### Crystals with the cubic Laves structure: calculated formation energy and lattice parameter a

For 13 crystals with the cubic Laves structure, the formation energy and lattice parameter a were calculated with MACE at the MACE-MPA-0 level. The results are given in the table. The mean atomic mass is not a result of the calculations but follows directly from the chemical formula.

| crystal | mean atomic mass (u) | formation energy (eV/atom) | a (Å) |
|---|---|---|---|
| ZrIr2 | 159 | -0.68 | 7.42 |
| YIr2 | 158 | -0.80 | 7.58 |
| CaIr2 | 142 | -0.46 | 7.58 |
| SrAg2 | 101 | -0.23 | 8.46 |
| TaCr2 | 95 | -0.13 | 6.94 |
| LiAg2 | 74 | -0.09 | 7.87 |
| YCo2 | 69 | -0.17 | 7.18 |
| ZrMn2 | 67 | -0.24 | 7.06 |
| LaAl2 | 64 | -0.50 | 8.14 |
| TiCo2 | 55 | -0.31 | 6.69 |
| TiCr2 | 51 | -0.11 | 6.88 |
| YAl2 | 48 | -0.53 | 7.88 |
| YMg2 | 46 | -0.09 | 8.58 |

Within this table, the lattice parameter a shows no recognisable trend with the mean atomic mass.